## Calculated band gap, maximum zone-centre phonon frequency without LO shift and volume per atom for crystals of space group P-3m1

Each of the 9 crystals of space group P-3m1 in the table has its band gap, maximum zone-centre phonon frequency without LO shift and volume per atom listed, as calculated with r2SCAN+rVV10 in the unnamed plane-wave code.

| crystal | band gap (eV) | max. phonon at Γ, no LO shift (cm⁻¹) | volume per atom (Å³) |
|---|---|---|---|
| YGa2N3 | 1.567 | 641 | 11.04 |
| YSc2N3 | 0.322 | 639 | 12.37 |
| Ti2CCl2 | 0.000 | 613 | 15.40 |
| TiSnS4 | 0.675 | 379 | 21.28 |
| Ge2As2Te5 | 0.301 | 194 | 27.45 |
| PtSnTe4 | 0.000 | 178 | 28.07 |
| Ca2Bi2Te5 | 0.000 | 202 | 35.16 |
| Sr2Bi2Te5 | 0.000 | 139 | 36.91 |
| Ba2Bi2Te5 | 0.000 | 109 | 38.91 |

For the maximum zone-centre phonon frequency without LO shift, the two ends of the table are Ba2Bi2Te5 at 109 cm⁻¹ and YGa2N3 at 641 cm⁻¹. Crystals with a higher maximum zone-centre phonon frequency without LO shift mostly have a smaller volume per atom. The tendency does not hold for Ca2Bi2Te5 and Ge2As2Te5. The maximum zone-centre phonon frequency without LO shift of Ca2Bi2Te5 is higher, at 202 cm⁻¹ against 194 cm⁻¹, but its volume per atom is larger: 35.16 Å³ against 27.45 Å³. The maximum zone-centre phonon frequency without LO shift drops steadily along Ca2Bi2Te5 202 cm⁻¹, Sr2Bi2Te5 139 cm⁻¹, Ba2Bi2Te5 109 cm⁻¹, where a single element is replaced by the next one down its group.